Films that contain oxygen: ionisation energy and electron affinity

The values in this table are ionisation energy and electron affinity for 9 films that contain oxygen, calculated in GPAW at the HSE06@PBE level. Before these calculations, the structures had been relaxed with a different method, PBE.

```
crystal,crystal structure,film,ionisation energy (eV),electron affinity (eV)
CsRbO(11-20),–,"8 Å, Rb at the surface",2.9,1.3
Ba2SO(11-20),P3m1,4.6 Å,4.5,1.5
Sr2ZrSnO6(100),I4/m,5.8 Å,6.6,2.1
HfSiO4(100),I-4m2,7.5 Å,7.3,2.4
MgZnO2(11-20),P-6m2,3.5 Å,6.3,3.2
AlGaO3(100),C2/m,11.8 Å,8.2,3.4
TaNO(001),P2_1/c,5.1 Å,7.1,4.1
InGaZnO4(11-20),R3m,8.4 Å,7.5,4.6
Ga2O3(10-11),R-3c,4.2 Å,8.4,4.6
```

- In most cases, a crystal whose electron affinity is larger also has an ionisation energy that is higher.
- MgZnO2(11-20) and Sr2ZrSnO6(100) are a case where the trend breaks. Although MgZnO2(11-20) has the larger electron affinity, at 3.2 eV versus 2.1 eV, its ionisation energy is lower, at 6.3 eV versus 6.6 eV.
- Among the crystals, 3 contain gallium. Their average electron affinity is 4.2 eV, against 2.4 eV for the rest of the table.